We calculated the minimum direct gap and effective electron mass of 9 crystals of three elements with r2SCAN, using the unnamed plane-wave code. The results are shown in the table below. The crystal structures used here were relaxed beforehand with a different method, PBE+D3(BJ). The mean atomic mass is not a result of the calculations. It follows directly from the chemical formula.

```
crystal  structure  mean atomic mass (u)  minimum direct gap (eV)  electron mass (mₑ)
InCuCl4       P2/m                    53                      0.8               0.577
TaSbF8        P2/m                    45                      2.9               1.161
In2SeS       P-3m1                    85                      1.0               0.135
B4PN3         Pmm2                    15                      1.4               0.599
LiBiO2        P4mm                    62                      2.0               0.424
In2SeS       P-6m2                    85                      0.9               0.139
CdSnO2        P4mm                    66                      1.3               0.382
AgBiO2        P4mm                    87                      0.8               0.463
MgSnO2        P4mm                    44                      2.4               0.503
```

On average, the minimum direct gap is 0.9 eV for the 3 crystals that contain indium and 1.8 eV for all the others. There is a tendency in the table: where the minimum direct gap is larger, the mean atomic mass is usually lower. It is a tendency, not a strict law, so some crystals may not follow it. We can see an exception when we compare In2SeS (P-3m1) with InCuCl4. In2SeS (P-3m1) has the larger minimum direct gap (1.0 eV against 0.8 eV), and yet its mean atomic mass of 85 u is higher than the 53 u of InCuCl4. Likewise, TaSbF8 and B4PN3 do not fit the tendency. The minimum direct gap of TaSbF8 (2.9 eV) is larger than that of B4PN3 (1.4 eV), while the mean atomic mass of TaSbF8 (45 u) is higher than the mean atomic mass of B4PN3 (15 u).